Calculations with PBE in the unnamed plane-wave code give the mean nearest-neighbour distance, minimum optical phonon frequency and maximum zone-centre phonon frequency without LO shift listed below for 14 crystals of four elements.

\begin{tabular}{lrrr}
\hline
crystal & mean nearest-neighbour distance (Å) & min. optical phonon at Γ (cm⁻¹) & max. phonon at Γ, no LO shift (cm⁻¹) \\
\hline
TaNb3Sb2As2 (Cm) & 2.6709 & 93.2 & 260.8 \\
Y2Sc6CN (Fm-3m) & 2.5139 & 82.5 & 299.0 \\
SrCaZr2O6 (Pmm2) & 2.1355 & 77.4 & 738.2 \\
Ti2ZnGeO6 (R3) & 1.9344 & 72.9 & 647.3 \\
Cs2NaMoF6 (Fm-3m) & 2.3373 & 67.9 & 480.9 \\
Al6Sb3As2P (P31m) & 2.5020 & 59.6 & 389.0 \\
LiInTeO (Pmm2) & 2.3185 & 57.7 & 397.6 \\
AlGa2As2N (P3m1) & 2.2221 & 54.7 & 534.5 \\
Mg4SiSn3As8 (P3m1) & 2.5227 & 32.0 & 402.6 \\
CaHgGeSe3 (P-6) & 2.6458 & 30.5 & 296.6 \\
Ba2SrTi3O9 (P4mm) & 2.0787 & -104.1 & 790.0 \\
CsCa2Nb3O10 (P4/mmm) & 2.0812 & -132.6 & 904.3 \\
Li2Nb2ZnO7 (I4/mmm) & 2.0300 & -201.8 & 784.8 \\
Ti2Pb2N3F3 (Pmmm) & 2.1758 & -294.6 & 770.7 \\
\hline
\end{tabular}

- Of all crystals listed, TaNb3Sb2As2 has the largest mean nearest-neighbour distance (2.6709 Å), while Ti2ZnGeO6 has the smallest (1.9344 Å).
- On the whole, a higher maximum zone-centre phonon frequency without LO shift goes together with a smaller mean nearest-neighbour distance in this table.
- One exception concerns CsCa2Nb3O10 and Ti2ZnGeO6. The maximum zone-centre phonon frequency without LO shift is higher for CsCa2Nb3O10 (904.3 cm⁻¹) than for Ti2ZnGeO6 (647.3 cm⁻¹), while the mean nearest-neighbour distance of CsCa2Nb3O10, at 2.0812 Å, is larger than that of Ti2ZnGeO6, at 1.9344 Å.

A remark on the table: any negative phonon frequency represents an imaginary one. The structure in question is therefore not stable as given. Whether all of these crystals can actually be made is not settled by calculations of this kind, and some exist only on paper.